Each row gives the calculated mean nearest-neighbour distance, density and maximum zone-centre phonon frequency without LO shift of one of 20 crystals that contain oxygen (PET-OMat-S, UPET).

| crystal | structure | mean nearest-neighbour distance (Å) | density (g/cm³) | max. phonon at Γ, no LO shift (cm⁻¹) |
|---|---|---|---|---|
| ZnO | rock salt | 2.17 | 6.610 | 211.4 |
| ZrO | rock salt | 2.30 | 7.298 | 384.8 |
| KNbO3 | cubic perovskite | 2.20 | 4.481 | 462.0 |
| Zn2CdSnO4 | P3m1 | 2.08 | 5.855 | 497.9 |
| LuFeCoO4 | R3m | 2.02 | 6.758 | 638.6 |
| MnGa2GeO6 | P-6m2 | 1.93 | 5.253 | 658.4 |
| HfO2 | P4_2/nmc | 2.06 | 10.358 | 658.5 |
| HfVO4 | P-4m2 | 2.00 | 7.741 | 670.0 |
| TiNb2VO8 | C2/m | 2.01 | 4.927 | 689.8 |
| Gd2MnAlO6 | R-3 | 2.00 | 7.316 | 698.2 |
| Ca2TiMoO6 | P4/mmm | 2.10 | 4.297 | 700.7 |
| Y2Ti2O7 | Fd-3m | 2.03 | 4.874 | 751.4 |
| Sr2TiSnO6 | Fm-3m | 2.15 | 5.559 | 793.6 |
| SiGe2SnO8 | Cmm2 | 1.87 | 5.820 | 799.5 |
| Ta2VO6 | Cmmm | 1.98 | 7.836 | 809.5 |
| LuVO4 | I4_1/amd | 1.82 | 6.147 | 878.4 |
| Na2WO4 | Cmcm | 1.97 | 4.344 | 883.6 |
| NbMoO5 | I4mm | 1.90 | 3.377 | 908.8 |
| ZrHfSi2O8 | Pmmm | 1.91 | 5.867 | 919.1 |
| VSi2BiO8 | I-4m2 | 1.74 | 5.403 | 1013.8 |

At the extremes of mean nearest-neighbour distance stand ZrO with 2.30 Å and VSi2BiO8 with 1.74 Å. In most pairs of crystals, the one with the larger mean nearest-neighbour distance has the lower maximum zone-centre phonon frequency without LO shift. Compare Sr2TiSnO6 and MnGa2GeO6: the mean nearest-neighbour distance is 2.15 Å against 1.93 Å, so larger for Sr2TiSnO6, but the maximum zone-centre phonon frequency without LO shift of Sr2TiSnO6, 793.6 cm⁻¹, is higher than the 658.4 cm⁻¹ of MnGa2GeO6. Similar in mean nearest-neighbour distance, at 2.17 Å and 2.15 Å, ZnO and Sr2TiSnO6 differ clearly in maximum zone-centre phonon frequency without LO shift, at 211.4 cm⁻¹ and 793.6 cm⁻¹.